Mean nearest-neighbour distance and band gap of sheets that contain chlorine

Here we compare 10 sheets that contain chlorine by their mean nearest-neighbour distance and band gap. Every value comes from a PBE calculation in VASP.

| crystal | mean nearest-neighbour distance (Å) | band gap (eV) |
|---|---|---|
| SbAsI3BrCl2 | 2.5522 | 2.7 |
| Cr2ICl5 | 2.4031 | 1.5 |
| TiHgCl2O2 | 2.1909 | 1.9 |
| MgZnCl4 | 2.4992 | 4.5 |
| ScCl3 | 2.5069 | 3.9 |
| MgHgCl4 | 2.5730 | 2.6 |
| MgCdCl4 | 2.5646 | 4.2 |
| FeCl2 | 2.4687 | 0.0 |
| RuCl2O | 2.1211 | 0.0 |
| VCl3 | 2.3828 | 0.0 |

Where the band gap is larger, the mean nearest-neighbour distance tends to be larger too. With a band gap of 4.5 eV, MgZnCl4 outranks MgHgCl4 at 2.6 eV. Its mean nearest-neighbour distance, however, comes out smaller: 2.4992 Å for MgZnCl4 against 2.5730 Å for MgHgCl4. The 3 crystals that contain magnesium have a mean band gap of 3.8 eV, while the others average 1.4 eV.